The table below lists mean nearest-neighbour distance, density and band gap for 15 crystals that contain hydrogen, calculated with rev-vdW-DF2 in VASP 6.6.1. The mean atomic mass needs no calculation, since it follows from the formula of each crystal.

```
crystal           mean nearest-neighbour distance (Å)  mean atomic mass (u)  density (g/cm³)  band gap (eV)
HS (zinc blende)                               1.9031                  16.5             2.59            0.0
CuH4Cl2O2 (Pmna)                               1.3485                  18.9             2.59            0.6
BaInH2N (P-6m2)                                2.3469                  53.6             4.04            0.0
PbHClO (C2/m)                                  1.7636                  64.9             6.14            2.8
CaInH2N (P-6m2)                                2.2019                  34.2             2.81            0.5
AlH2N (P3m1)                                   1.3268                  10.8             1.83            4.5
HI (Cmc2_1)                                    1.6681                  64.0             3.84            2.9
H2Se (P4_2nm)                                  1.5019                  27.0             2.70            3.3
GaAuH4 (Cmmm)                                  1.6095                  45.1             6.51            0.0
LiH2NO3 (P2_1/c)                               1.2566                  10.1             1.66            2.8
LiH (rock salt)                                2.0001                   4.0             0.82            3.1
MoH6 (Im-3m)                                   1.0050                  14.6             3.52            0.0
FeH2O2 (P-3m1)                                 1.2092                  18.0             3.72            0.0
SnPHO3 (Cc)                                    1.6074                  33.1             3.89            3.5
Zn3H4O5 (P-3m1)                                1.3614                  23.3             4.52            1.8
```

Crystals with a higher mean atomic mass tend to have a higher density as well, though not in every case. For CuH4Cl2O2 and MoH6 the order is different: CuH4Cl2O2 has the higher mean atomic mass (18.9 u versus 14.6 u), while its density (2.59 g/cm³) is lower than that of MoH6 (3.52 g/cm³). Although CuH4Cl2O2 has heavier atoms than MoH6, its density is lower. This comes entirely from the volume per atom, which is 12.2 Å³ for CuH4Cl2O2 and 6.9 Å³ for MoH6. Density is mean atomic mass divided by that volume, so the extra room more than offsets the extra mass. A further exception is CaInH2N compared with Zn3H4O5. Although CaInH2N has a higher mean atomic mass (34.2 u versus 23.3 u), its density of 2.81 g/cm³ is lower than the 4.52 g/cm³ found for Zn3H4O5. The lower density of CaInH2N compared with Zn3H4O5 is explained by volume alone. Each atom of CaInH2N occupies 20.2 Å³ on average, against 8.6 Å³ in Zn3H4O5, and this outweighs its heavier atoms, because density is mean atomic mass over volume per atom. PbHClO and HI have nearly the same mean atomic mass (64.9 u and 64.0 u), but their densities differ clearly, 6.14 g/cm³ against 3.84 g/cm³. The highest density in the table belongs to GaAuH4 (6.51 g/cm³), the lowest to LiH (0.82 g/cm³).